**Crystals of the CsCl type: Fermi velocity and volume per atom**

The table below lists the Fermi velocity and volume per atom of 7 crystals of the CsCl type, all calculated with r2SCAN+D3(BJ)-ATM in the unnamed plane-wave code.

| crystal | mean Fermi velocity (×10⁵ m/s) | volume per atom (Å³) |
|---|---|---|
| ThSb | 4.36 | 28.484 |
| ThSn | 3.70 | 28.840 |
| LaMg | 3.67 | 30.802 |
| ThP | 5.23 | 22.243 |
| ThAs | 4.87 | 24.027 |
| ThBi | 4.06 | 30.161 |
| ZnAg | 15.29 | 15.327 |

There is a tendency, rather than a strict rule, for a larger volume per atom to accompany a lower Fermi velocity. Compare ThBi with ThSn. The volume per atom is 30.161 Å³ for ThBi and 28.840 Å³ for ThSn, so ThBi has the larger volume per atom, but its Fermi velocity is higher: 4.06 ×10⁵ m/s against 3.70 ×10⁵ m/s. For the volume per atom, the extremes are LaMg (30.802 Å³) and ZnAg (15.327 Å³), the former being the largest and the latter the smallest.